**Elastic constant C13 and lattice parameter c across crystals of space group P-42m**

I calculated the elastic constant C13 and lattice parameter c for 13 crystals of space group P-42m with SevenNet-l3i5, using SevenNet 0.13.0, and put the results in the table below.

```
crystal     C13 (GPa)   c (Å)
Zr2HfGeS8        70.7  6.2918
Zr2HfGeSe8       66.1  6.6360
Si6SnC           74.7  5.1685
Ga2InSbN4       123.4  4.9031
HfNb3O8          98.5  5.1878
TaCuAg2Te4       10.0  6.0717
Si6SnPb          39.8  5.9578
ScAl2GaN4       128.7  4.6024
ZrHf2TiS8        65.8  6.2390
Al2GaAsN4       121.8  4.5927
YAl2GaN4        128.5  4.7775
AlGa2AsN4       126.7  4.5880
ScAlGa2N4       128.3  4.5621
```

As a rule, a higher elastic constant C13 goes along with a smaller lattice parameter c in this table, though it doesn't hold for every pair. Zr2HfGeS8 doesn't fit that tendency. Its elastic constant C13 is higher than that of Si6SnPb (70.7 GPa against 39.8 GPa), yet its lattice parameter c is larger (6.2918 Å against 5.9578 Å). Split the table by whether the crystals contain gallium: the 6 that do average 126.2 GPa in elastic constant C13, the others 60.8 GPa.